Films with (11-20) faces that contain phosphorus: surface energy, electron affinity, minimum direct gap and ionisation energy

Listed below are 18 films with (11-20) faces that contain phosphorus with their surface energy, electron affinity, minimum direct gap and ionisation energy, as computed with PBEsol in VASP 6.6.1.

```
crystal,crystal structure,film,surface energy (J/m²),electron affinity (eV),minimum direct gap (eV),ionisation energy (eV)
Al2GaAs2P(11-20),P3m1,4.0 Å,0.7,3.8,1.958,5.6
Al3As2P(11-20),P3m1,5.9 Å,0.9,5.2,0.375,5.4
Cd2PI(11-20),R3m,6.5 Å,0.3,3.8,1.607,5.4
Al4InAs3P2(11-20),R3m,8.0 Å,0.7,4.3,1.375,5.4
Zn2PI(11-20),P3m1,8.1 Å,0.3,3.5,1.892,5.4
AlGa2In2P5(11-20),R3m,6.0 Å,0.8,4.9,0.634,5.4
InBP2(11-20),P3m1,3.6 Å,0.2,4.5,0.834,5.3
In4AsP2N(11-20),R3m,6.1 Å,0.6,4.5,0.687,5.0
Ga3As2P(11-20),P3m1,9.9 Å,0.7,4.3,1.199,5.0
AgBiPI(11-20),R3m,8.1 Å,0.2,4.2,1.027,4.9
In5Sb3AsP(11-20),R3m,6.7 Å,0.5,4.5,0.531,4.8
CaZn2P2(11-20),P-3m1,4.0 Å,0.8,3.0,1.711,4.6
SrCd2SbP(11-20),P3m1,4.5 Å,0.5,3.3,1.096,4.4
YZnPO(11-20),R-3m,5.8 Å,1.1,3.1,1.238,4.3
NaLi5P2(11-20),P3m1,6.5 Å,0.7,2.5,0.943,3.4
BaSrPI(11-20),R3m,4.6 Å,0.5,1.9,1.403,3.3
Ba2PCl(11-20),R-3m,9.2 Å,0.6,1.8,1.204,3.0
K4HgP2(11-20),R-3m,5.6 Å,0.3,1.5,0.639,2.1
```

Al3As2P(11-20) has the largest electron affinity in the table, 5.2 eV. The smallest value, 1.5 eV, belongs to K4HgP2(11-20). The electron affinity and the ionisation energy tend to increase together across the table.

Although In5Sb3AsP(11-20) has a larger electron affinity than Zn2PI(11-20) (4.5 eV and 3.5 eV), its ionisation energy of 4.8 eV is lower than the 5.4 eV of Zn2PI(11-20). Among the crystals, the 5 that contain indium average 4.5 eV in electron affinity, against 3.2 eV for the remainder.